# Elastic constant C44 and lattice parameter a for a set of crystals with the wurtzite structure

I ran rev-vdW-DF2 calculations in CP2K 2026.2 for 7 crystals with the wurtzite structure, and the table below gives the elastic constant C44 and lattice parameter a that came out of them. I included the mean atomic mass, though it comes from the formula alone and not from the calculations.

```
crystal  C44 (GPa)  a (Å)  mean atomic mass (u)
GeSn         22.16   4.39                    96
AlAs         31.74   4.04                    51
WC           36.65   3.10                    98
AlP          37.97   3.88                    29
InN          44.39   3.59                    64
WN           60.45   2.90                    99
BP          134.52   3.20                    21
```

The lattice parameter a and the elastic constant C44 broadly run against each other here, so that a larger lattice parameter a usually comes with a lower elastic constant C44. An example that does not follow the pattern is InN, whose lattice parameter a of 3.59 Å exceeds the 3.10 Å of WC, while the elastic constant C44 of InN (44.39 GPa) is higher than that of WC (36.65 GPa). Of all the crystals in the table, BP has the highest elastic constant C44, at 134.52 GPa, while GeSn has the lowest, at 22.16 GPa.